## Calculated bulk modulus, elastic constant C44 and minimum direct gap for crystals that contain caesium

For 6 crystals that contain caesium, we calculated the bulk modulus, elastic constant C44 and minimum direct gap with PBE+D3, using CP2K 2026.2. The results are collected in the following table. The column with the mean atomic mass needs no calculation, since the formula alone determines it.

\begin{tabular}{lrrrrr}
\hline
crystal & structure & bulk modulus (GPa) & mean atomic mass (u) & C44 (GPa) & minimum direct gap (eV) \\
\hline
CsRbCl2 & R-3m & 12 & 72.32 & 9 & 4.71 \\
CsRbBr2 & R-3m & 10 & 94.55 & 8 & 4.10 \\
Cs2IBr & P4/mmm & 12 & 118.16 & 6 & 3.58 \\
CsRbH2 & R-3m & 10 & 55.10 & 9 & 2.53 \\
Cs2AgSbBr6 & Fm-3m & 26 & 97.49 & 10 & 1.94 \\
Cs2InAgBr6 & Fm-3m & 26 & 96.79 & 12 & 0.22 \\
\hline
\end{tabular}

Looking at the minimum direct gap column, the values range from 0.22 eV for Cs2InAgBr6 up to 4.71 eV for CsRbCl2. On the whole, a larger minimum direct gap tends to come with a lower elastic constant C44. An exception: CsRbCl2 has a minimum direct gap of 4.71 eV and Cs2IBr one of 3.58 eV, so the minimum direct gap of CsRbCl2 is larger. Even so, the elastic constant C44 of CsRbCl2 (9 GPa) is higher than that of Cs2IBr (6 GPa).